# Work function, mean nearest-neighbour distance and surface energy across films that contain tin

This section reports the work function, mean nearest-neighbour distance and surface energy of 16 films that contain tin. The values were computed at the PBEsol level using VASP.

```
crystal          crystal structure    film  work function (eV)  mean nearest-neighbour distance (Å)  surface energy (J/m²)
GeSn2N4(010)                P2_1/m   5.0 Å                 5.7                               1.9005                  1.766
MgSnAs2(11-20)                 R3m   6.4 Å                 5.0                               2.5554                  0.589
NiCu2Sn(100)                Pmn2_1   6.4 Å                 4.7                               2.5662                  1.266
Ag2PdSn(100)                Pmn2_1   4.7 Å                 4.4                               2.7640                  0.913
CuAgAuSn(11-20)               P3m1   6.3 Å                 4.4                               2.5666                  0.830
InPdSn2(11-20)               P-3m1   6.7 Å                 4.4                               2.7252                  0.761
SiGeSn2(010)                  Fmm2  10.5 Å                 4.3                               2.6180                  0.480
CoCuSn2(10-10)               P-3m1   6.9 Å                 4.3                               2.4937                  1.223
FeSn2(101)                  I4/mcm  10.2 Å                 4.2                               2.5906                  0.927
InCuAgSn(100)               Pmn2_1   6.2 Å                 4.2                               2.6122                  0.779
PtSn4(001)                    Ccce   6.4 Å                 4.2                               2.6393                  0.769
AuPdSn8(010)                  C222   5.8 Å                 4.2                               2.7540                  0.391
LaCu2Sn2(100)               P4/nmm   4.5 Å                 4.1                               2.6776                  1.031
SnPb2TeSe2(010)               Immm  19.6 Å                 4.0                               2.9682                  0.416
SnS(110)                 rock salt   6.1 Å                 4.0                               2.7788                  0.573
HgSn3(0001)               P6_3/mmc   8.2 Å                 3.9                               3.1848                  0.401
```

The surface energy ranges from 0.391 J/m² for AuPdSn8(010) to 1.766 J/m² for GeSn2N4(010). In general, the mean nearest-neighbour distance falls as the surface energy rises, though not in every case. The tendency does not hold for LaCu2Sn2(100) and MgSnAs2(11-20). Of the two, LaCu2Sn2(100) has the higher surface energy, at 1.031 J/m² compared with 0.589 J/m². Its mean nearest-neighbour distance, however, is larger: 2.6776 Å compared with 2.5554 Å.